**Calculated degree of spin polarisation near the Fermi level, net spin moment per atom and density of states near the Fermi level for crystals that contain nickel**

For 8 crystals that contain nickel, we calculated the degree of spin polarisation near the Fermi level, net spin moment per atom and density of states near the Fermi level with PBE, using VASP. The results are given below. The column of mean atomic mass is determined by the formula, not by the calculations.

| crystal | structure | degree of spin polarisation (%) | net moment per atom (μB) | mean atomic mass (u) | DOS within 0.2 eV of the Fermi level (states/eV per atom) |
|---|---|---|---|---|---|
| Fe2NiPt3 | P2/m | 55 | 1.30 | 126 | 1.0 |
| CrTl2Ni3Se4 | P-4m2 | 40 | 0.22 | 95 | 0.9 |
| Co3Ni3Pd2 | Pm | 77 | 1.02 | 71 | 1.3 |
| MnAlInNi | P4/mmm | 0 | 0.65 | 64 | 0.6 |
| CoNi2Cu3 | Pmmm | 55 | 0.45 | 61 | 0.8 |
| CoNiCu | Imm2 | 74 | 0.76 | 60 | 1.2 |
| Co3NiCu | Imm2 | 70 | 1.09 | 60 | 1.1 |
| Ba2FeNiO6 | P4/mmm | 66 | 0.52 | 49 | 0.7 |

A higher degree of spin polarisation near the Fermi level is, in most cases, accompanied by a higher density of states near the Fermi level. The trend does not hold for Ba2FeNiO6 and CrTl2Ni3Se4. Although the degree of spin polarisation near the Fermi level of Ba2FeNiO6 is higher (66 % compared with 40 %), its density of states near the Fermi level is lower, at 0.7 states/eV per atom against 0.9 states/eV per atom. For the 4 crystals that contain cobalt, the mean degree of spin polarisation near the Fermi level is 69 %. The remaining crystals average 40 %.